## Results for crystals of the NiAs type: lattice parameter a, elastic constant C44, elastic constant C12 and elastic constant C13

The table lists lattice parameter a, elastic constant C44, elastic constant C12 and elastic constant C13 for 6 crystals of the NiAs type, calculated with PET-MAD-S 1.6 in UPET 0.3.1.

```
crystal  a (Å)  C44 (GPa)  C12 (GPa)  C13 (GPa)
MoN       2.89      129.7        218        209
NbAs      3.40       98.3         74        143
ZrN       3.16      140.8        112        120
ZnCu      2.64       57.9         93         70
AlAs      3.75       15.6         64         58
AlP       3.60       27.2         70         53
```

AlAs has the largest lattice parameter a, at 3.75 Å. ZnCu has the smallest, at 2.64 Å. Elastic constant C12 and lattice parameter a tend to move in opposite directions here. Crystals with a higher elastic constant C12 mostly show a smaller lattice parameter a. The tendency does not hold for MoN compared with ZnCu. With elastic constant C12 values of 218 GPa and 93 GPa, their lattice parameters a are 2.89 Å and 2.64 Å, so the lattice parameter a of MoN is larger.